For 13 films that contain phosphorus, the surface energy and mean nearest-neighbour distance were computed at the SevenNet-0 level in SevenNet and are listed here.

| crystal | crystal structure | film | surface energy (J/m²) | mean nearest-neighbour distance (Å) |
|---|---|---|---|---|
| In3Sb2P(010) | Imm2 | 6.7 Å | 0.293 | 2.68 |
| In3SbAsP(100) | Imm2 | 8.9 Å | 0.364 | 2.65 |
| Mg3P2(11-20) | P-3m1 | 6.2 Å | 0.849 | 2.56 |
| AlIn4Sb2P3(010) | Cm | 4.3 Å | 0.356 | 2.53 |
| GaInSbP(11-20) | P3m1 | 4.2 Å | 0.244 | 2.48 |
| AlInAsP(11-20) | R3m | 6.1 Å | 0.576 | 2.42 |
| MoP(11-20) | WC type | 9.7 Å | 1.490 | 2.42 |
| ZnSnP2(110) | I-42d | 6.0 Å | 0.537 | 2.40 |
| Al3AsP2(100) | Imm2 | 5.8 Å | 0.755 | 2.35 |
| Al2GaInP4(11-20) | P3m1 | 3.9 Å | 0.542 | 2.34 |
| FeP4(001) | C2/c | 13.7 Å | 0.376 | 2.18 |
| InBP2(11-20) | P3m1 | 3.7 Å | 0.092 | 2.04 |
| BiPO4(001) | Cmcm | 7.2 Å | 0.293 | 1.68 |

Of the crystals in the table, In3Sb2P(010) had the largest mean nearest-neighbour distance (2.68 Å) and BiPO4(001) the smallest mean nearest-neighbour distance (1.68 Å). No clear trend linked the surface energy to the mean nearest-neighbour distance in this set of crystals.